Calculations with LDA in CP2K 2026.2 give the maximum atomic spin moments listed below for 7 crystals of four elements. Before these calculations, the structures were relaxed with r2SCAN. The mean atomic mass is not a result of the calculations, but follows directly from the formula.

| crystal | structure | max. spin moment of an atom (μB) | mean atomic mass (u) |
|---|---|---|---|
| ZnCuGe2O6 | R3 | 0.6 | 37 |
| FeSbO2F2 | C2/c | 4.1 | 41 |
| TiCrCuS4 | Imma | 3.1 | 42 |
| In2CuGeO6 | P-6m2 | 0.0 | 46 |
| In2CuSnO6 | P-6m2 | 0.0 | 51 |
| MgMn6Ge5Sn | P-6m2 | 2.5 | 64 |
| LaFeBi2O6 | R3 | 4.1 | 71 |

For the 4 crystals that contain copper, the maximum atomic spin moment averages 0.9 μB. The other crystals average 3.6 μB. No clear connection between the maximum atomic spin moment and the mean atomic mass can be seen among these crystals.